We calculate the density and mean nearest-neighbour distance of 8 crystals of space group Pm-3m with PBE+rVV10L, running VASP 6.6.1, and collect the results in this table. Unlike the other columns, the mean atomic mass follows from the formula rather than from the calculations.

| crystal | density (g/cm³) | mean atomic mass (u) | mean nearest-neighbour distance (Å) |
|---|---|---|---|
| SnPb3Te4 | 7.639 | 156 | 3.24 |
| SnPb3Se4 | 7.607 | 132 | 3.07 |
| Sn | 6.841 | 119 | 3.07 |
| K3AuO | 3.766 | 66 | 2.85 |
| Ge | 6.071 | 73 | 2.71 |
| Sc3GaGe | 3.686 | 55 | 2.71 |
| Sc3GaSi | 3.181 | 47 | 2.68 |
| Sc3GaC | 4.029 | 43 | 2.42 |

The data show a tendency for the mean atomic mass to follow the mean nearest-neighbour distance, so crystals with a larger mean nearest-neighbour distance mostly show a higher mean atomic mass. The tendency does not hold for K3AuO and Ge. Although K3AuO has a larger mean nearest-neighbour distance (2.85 Å, against 2.71 Å for Ge), its mean atomic mass of 66 u is lower than the 73 u of Ge.